# Calculated Drude plasma energy and product of resistivity and mean free path for crystals of space group R-3m

For 9 crystals of space group R-3m we calculated the Drude plasma energy and product of resistivity and mean free path with PBEsol, using SIESTA, and the results are collected in the following table. We list the mean atomic mass for reference. It is worked out from the formula, not from the calculations.

| crystal | Drude plasma energy (eV) | mean atomic mass (u) | resistivity × mean free path (×10⁻¹⁶ Ω m²) |
|---|---|---|---|
| Li | 6.577 | 6.9 | 9.5 |
| Ti2N | 4.413 | 36.6 | 8.8 |
| Mg2InN | 5.002 | 44.4 | 18.5 |
| NiCu | 5.444 | 61.1 | 6.9 |
| NiRu | 7.485 | 79.9 | 4.6 |
| CuRh | 7.053 | 83.2 | 5.0 |
| InCd2N | 5.120 | 88.4 | 14.4 |
| Sb | 2.345 | 121.8 | 86.7 |
| CuPt | 7.141 | 129.3 | 8.0 |

- The product of resistivity and mean free path spans from 4.6 ×10⁻¹⁶ Ω m² for NiRu to 86.7 ×10⁻¹⁶ Ω m² for Sb.
- Crystals with a larger product of resistivity and mean free path mostly have a lower Drude plasma energy.
- InCd2N and Ti2N go against this. Although InCd2N has the larger product of resistivity and mean free path of the two, 14.4 ×10⁻¹⁶ Ω m² against 8.8 ×10⁻¹⁶ Ω m², its Drude plasma energy is higher, 5.120 eV against 4.413 eV.